# Crystals that contain platinum: density, mean nearest-neighbour distance and formation energy

Calculated values (PBE+D3(BJ), GPAW 26.7.0) of the density, mean nearest-neighbour distance and formation energy for 13 crystals that contain platinum follow. Unlike the other columns, the mean atomic mass needs no calculation beyond the formula.

```
crystal             mean atomic mass (u)  density (g/cm³)  mean nearest-neighbour distance (Å)  formation energy (eV/atom)
PtPb2 (P31m)                         203             13.5                                 2.84                     -0.1165
PtBi2 (P31m)                         204             13.4                                 2.80                     -0.2210
Pt4Te3Se2S3 (P3m1)                   118              9.5                                 2.57                     -0.0016
Pt2TeSeS2 (Cm)                       110              9.3                                 2.47                     -0.3862
Ta2PtWSe8 (P3m1)                     114              9.2                                 2.57                     -0.5056
PtWSe2S2 (P-3m1)                     100              8.8                                 2.47                     -0.3492
Pt3SeS5 (R3)                          92              8.6                                 2.41                     -0.4427
TaPt3Se2S6 (P2/m)                     93              8.2                                 2.43                     -0.5411
PtSnSe4 (P2/m)                       105              7.8                                 2.57                     -0.3866
Ti2Pt3Se9S (P3m1)                     95              7.8                                 2.52                     -0.6712
PtS2 (P6_3mc)                         86              7.7                                 2.39                     -0.4448
Pt2SnS6 (P-3m1)                       78              6.8                                 2.45                     -0.4832
PtGeSe2S2 (P3m1)                      82              6.7                                 2.47                     -0.3058
```

The largest mean nearest-neighbour distance in the table belongs to PtPb2 (2.84 Å), the smallest to PtS2 (2.39 Å). Mean atomic mass and mean nearest-neighbour distance tend to rise together in this table. TaPt3Se2S6 goes against this: its mean atomic mass is higher than that of PtGeSe2S2 (93 u against 82 u), yet its mean nearest-neighbour distance is smaller (2.43 Å against 2.47 Å).